The table lists static permittivity and band gap for 17 crystals that contain sodium, calculated with PBE in VASP 6.6.1.

| crystal | structure | static relative permittivity | band gap (eV) |
|---|---|---|---|
| NaAgO | I4/mmm | 6.7 | 1.266 |
| Na8SO3 | Pm-3m | 8.8 | 1.744 |
| NaH2N | Fddd | 4.9 | 1.890 |
| Na3SbS4 | P-42_1c | 13.3 | 1.923 |
| Na3IO | Pm-3m | 8.3 | 1.981 |
| Na3SbO4 | P2/c | 12.0 | 2.118 |
| Na3CuI4 | P-43m | 5.0 | 2.147 |
| NaLi3TiSe4 | P-43m | 6.9 | 2.167 |
| NaLiPtH4 | I-4m2 | 14.5 | 2.180 |
| NaAgBrCl | R3m | 10.9 | 2.210 |
| Na3PS4 | P-42_1c | 9.8 | 2.279 |
| K3NaCr2O8 | P-3m1 | 10.8 | 2.908 |
| NaZr2BiO6 | C2/m | 17.4 | 3.292 |
| NaLiMg2V2O8 | Amm2 | 12.2 | 3.494 |
| Na4BrCl3 | I4/mmm | 7.0 | 4.708 |
| NaCl | P6_3/mmc | 4.6 | 4.745 |
| K2NaAlF6 | Fm-3m | 7.3 | 6.850 |

Static permittivity is highest for NaZr2BiO6 (17.4) and lowest for NaCl (4.6). Here band gap says little about static permittivity.